Minimum direct gap, formation energy and volume per atom of crystals that contain tungsten

With PBE+D3(BJ) in the unnamed code, the minimum direct gap, formation energy and volume per atom were calculated for 10 crystals that contain tungsten. The table collects the results. The column for mean atomic mass comes straight from the formula of each crystal, not from the calculations.

```
crystal    structure  minimum direct gap (eV)  mean atomic mass (u)  formation energy (eV/atom)  volume per atom (Å³)
Cu2WS4         P-42m                    1.676                 62.74                     −0.4584                  20.9
WMoS4             Pm                    1.593                 68.01                     −0.9907                  17.3
W2Mo2SeS7         Cm                    1.482                 71.91                     −0.9450                  17.7
WSeS            C2/m                    1.391                 98.29                     −0.7607                  18.7
W2Se3S          P3m1                    1.263                106.11                     −0.6439                  19.5
WMoSe4          C2/m                    1.203                 99.28                     −0.6219                  19.8
WMo2S6            Cm                    0.961                 63.12                     −1.0000                  17.3
Cu2WP2Cl2       Fmm2                    0.873                 63.40                     −0.0486                  21.3
WTeSe          P-6m2                    0.726                130.14                     −0.2854                  22.0
W2Te3Se        P-3m1                    0.647                138.24                     −0.1697                  23.1
```

Of all entries, Cu2WP2Cl2 has the highest formation energy (−0.0486 eV/atom) and WMo2S6 the lowest (−1.0000 eV/atom). On the whole, formation energy follows volume per atom: where the volume per atom is larger, the formation energy tends to be higher. For WTeSe and Cu2WP2Cl2 the tendency is reversed: volume per atom 22.0 Å³ against 21.3 Å³, formation energy −0.2854 eV/atom against −0.0486 eV/atom, so WTeSe has the larger volume per atom but the lower formation energy. For the crystals that contain sulfur, 6 in number, the mean formation energy is −0.7998 eV/atom. The rest come to −0.2814 eV/atom.